Band gaps for a set of crystals that contain zirconium

For 11 crystals that contain zirconium, the band gaps were calculated with HSE06@PBE using GPAW 26.7.0. The values are given below. Geometries were taken from a previous relaxation with rev-vdW-DF2. Unlike the other columns, the mean atomic mass is taken from the formula rather than from the calculations.

| crystal | band gap (eV) | mean atomic mass (u) |
|---|---|---|
| ZrPtSe3S (Pm) | 0.6 | 92.5 |
| ZrGeTe4 (Cmc2_1) | 0.6 | 112.4 |
| ZrPtSe2S2 (P3m1) | 1.0 | 84.7 |
| Zr3Se5S (P3m1) | 1.1 | 77.8 |
| ZrSnSe4 (P-3m1) | 1.1 | 87.6 |
| ZrPtS4 (P2/m) | 1.2 | 69.1 |
| Zr3Hf2Se3S7 (P3m1) | 1.3 | 72.8 |
| ZrSnS4 (P-3m1) | 1.8 | 56.4 |
| ZrS2 (CdI2 type) | 1.8 | 51.8 |
| ZrZnGe2O5 (P3m1) | 2.1 | 42.4 |
| ZrGeO3 (I4/m) | 3.0 | 42.4 |

Mean atomic mass and band gap run roughly against each other: the crystals with a higher mean atomic mass mostly have a smaller band gap. Exceptions exist, such as ZrSnSe4 compared with ZrPtSe2S2. The mean atomic mass of ZrSnSe4 (87.6 u) is higher than that of ZrPtSe2S2 (84.7 u), but its band gap (1.1 eV) is larger than 1.0 eV. A mean band gap of 1.0 eV is obtained for the 5 crystals that contain selenium, compared with 1.8 eV for the others.